Calculations with optB88-vdW in SIESTA 5.4.2 provided the formation energy, band gap and volume per atom of 13 crystals that contain gallium, which are summarized in the table below. Unlike the other columns, the mean atomic mass is taken from the formula and not from the calculations.

```
crystal            formation energy (eV/atom)  band gap (eV)  mean atomic mass (u)  volume per atom (Å³)
AlGaIn4P6 (P3m1)                        −0.31           0.47                    62                 25.01
AlGaIn4N6 (P3m1)                        −0.44           0.15                    53                 14.66
AlGaIn4As6 (P3m1)                       −0.29           0.00                    84                 27.94
Ga2TeSe (Cm)                            −0.49           0.36                    87                 28.80
GaInS2 (P-6m2)                          −0.78           0.71                    62                 24.63
GaInSe2 (P-6m2)                         −0.57           0.17                    86                 28.01
Ga3InSe2S2 (P3m1)                       −0.67           0.66                    68                 25.50
La6GaIn8Ge (I4/m)                       −0.59           0.00                   118                 29.02
GaInS2 (R3m)                            −0.70           0.67                    62                 25.05
Ga3Ge2 (R-3m)                            0.16           0.00                    71                 20.54
MnGa (P4/mmm)                           −0.05           0.00                    62                 13.46
GaInAsP (Ima2)                          −0.28           0.00                    73                 25.55
LuAlGa2O6 (R3)                          −2.74           2.76                    44                 10.76
```

The band gap and the formation energy tend to move in opposite directions: a larger band gap usually comes with a lower formation energy. Against this trend, AlGaIn4P6 has a larger band gap than La6GaIn8Ge (0.47 eV versus 0.00 eV), and still the formation energy of AlGaIn4P6 is higher: −0.31 eV/atom against −0.59 eV/atom.

Of all entries, LuAlGa2O6 shows the lowest formation energy, −2.74 eV/atom, and Ga3Ge2 the highest, 0.16 eV/atom. For AlGaIn4N6 −0.44 eV/atom, AlGaIn4P6 −0.31 eV/atom, AlGaIn4As6 −0.29 eV/atom, where a single element is exchanged for heavier members of its group, each step raises the formation energy. These calculations say nothing about whether all of the crystals can be made, and some of them have so far been described only on paper.